### Densities, crystals of space group R3m that contain carbon

Densities were calculated for 12 crystals of space group R3m that contain carbon with PET-MAD-S 1.6 in UPET 0.3.1 and are collected below. Mean atomic mass is not a calculated result. It follows from the formula. Not all of these crystals are necessarily makeable. This type of calculation does not decide that, and some exist only on paper.

| crystal | density (g/cm³) | mean atomic mass (u) |
|---|---|---|
| TaWSiC | 12.60 | 101 |
| VWCO | 10.70 | 66 |
| TiWCN | 10.61 | 64 |
| Tl4TeC2S | 8.29 | 125 |
| Ti4WC2N3 | 7.41 | 44 |
| Ge4Sn7C3 | 6.00 | 83 |
| Ti4NbC2N3 | 5.78 | 35 |
| SiGe2C2 | 4.98 | 39 |
| Si5Sn3C6 | 4.58 | 41 |
| Si4Ge4SnC | 4.35 | 53 |
| Si5GeC2 | 3.28 | 30 |
| Si7C3 | 2.88 | 23 |

- In most rows a higher mean atomic mass goes with a higher density.
- Exception: Si4Ge4SnC has the higher mean atomic mass (53 u vs 35 u for Ti4NbC2N3), but its density is lower (4.35 g/cm³ vs 5.78 g/cm³).
- The volume per atom of Si4Ge4SnC is 20.384 Å³, that of Ti4NbC2N3 is 10.064 Å³. This is why Si4Ge4SnC ends up less dense than Ti4NbC2N3 despite its heavier atoms.
- Tl4TeC2S and VWCO also go against the trend: Tl4TeC2S has the higher mean atomic mass (125 u vs. 66 u), but its density is lower (8.29 g/cm³ vs. 10.70 g/cm³).
- A larger volume per atom (25.074 Å³ for Tl4TeC2S, 10.194 Å³ for VWCO) outweighs the heavier atoms of Tl4TeC2S, so Tl4TeC2S is the less dense of the two.
- TaWSiC has the highest density in the table, 12.60 g/cm³. Si7C3 has the lowest, 2.88 g/cm³.
- Mean density: 10.33 g/cm³ for the 4 crystals that contain tungsten, 5.02 g/cm³ for the others.